We use SIESTA to calculate, with WC, the densities of states near the Fermi level of 8 crystals of space group I4/mmm. The table collects the results. All structures here are relaxed beforehand with PBEsol. We obtain the mean atomic mass from the formula alone, not from the calculations.

```
crystal    mean atomic mass (u)  DOS within 0.2 eV of the Fermi level (states/eV per atom)
TiH2                       16.6                                                       0.38
Sr2VO4                     41.5                                                       0.32
LaNi2B2C                   48.3                                                       0.37
BaAl4                      49.1                                                       0.28
Sr2RuS2O2                  53.2                                                       0.51
BaLi2Ga2                   58.1                                                       0.39
HfNi2Si2                   70.4                                                       0.52
ZrTa2                     151.0                                                       1.27
```

The density of states near the Fermi level is highest for ZrTa2 and lowest for BaAl4: 1.27 states/eV per atom against 0.28 states/eV per atom. Crystals with a higher mean atomic mass mostly have a higher density of states near the Fermi level as well. Compare BaAl4 and TiH2. The mean atomic mass of BaAl4 is higher, 49.1 u against 16.6 u, but its density of states near the Fermi level is lower: 0.28 states/eV per atom against 0.38 states/eV per atom.